**Work function and density of states near the Fermi level: values for films with (001) faces**

Listed here are 8 films with (001) faces with their work function and density of states near the Fermi level. The values were calculated with rVV10, using VASP. The geometries were taken from an earlier relaxation with PBEsol.

```
crystal     crystal structure                     film  work function (eV)  DOS within 0.2 eV of the Fermi level (states/eV per atom)
Co(001)                     –  10 Å, Co at the surface                4.94                                                       1.12
FeGe(001)               P2_13                    9.2 Å                4.57                                                       0.99
Ta(001)                   bcc                    4.9 Å                4.02                                                       0.79
MoSi2(001)             I4/mmm                   11.7 Å                4.57                                                       0.33
ZrC(001)            rock salt                   14.0 Å                4.25                                                       0.13
Pd(001)                   fcc                   21.3 Å                5.40                                                       2.15
NiSi(001)                Pmmn                   14.0 Å                4.62                                                       0.40
Ag(001)                   fcc                   12.2 Å                4.55                                                       0.27
```

In this table the largest work function belongs to Pd(001) (5.40 eV) and the smallest to Ta(001) (4.02 eV). There is a general tendency for the work function to be larger in crystals with a higher density of states near the Fermi level. The tendency does not hold for Ta(001) and MoSi2(001). With a density of states near the Fermi level of 0.79 states/eV per atom, Ta(001) exceeds MoSi2(001) (0.33 states/eV per atom), while its work function of 4.02 eV is smaller than the 4.57 eV of MoSi2(001).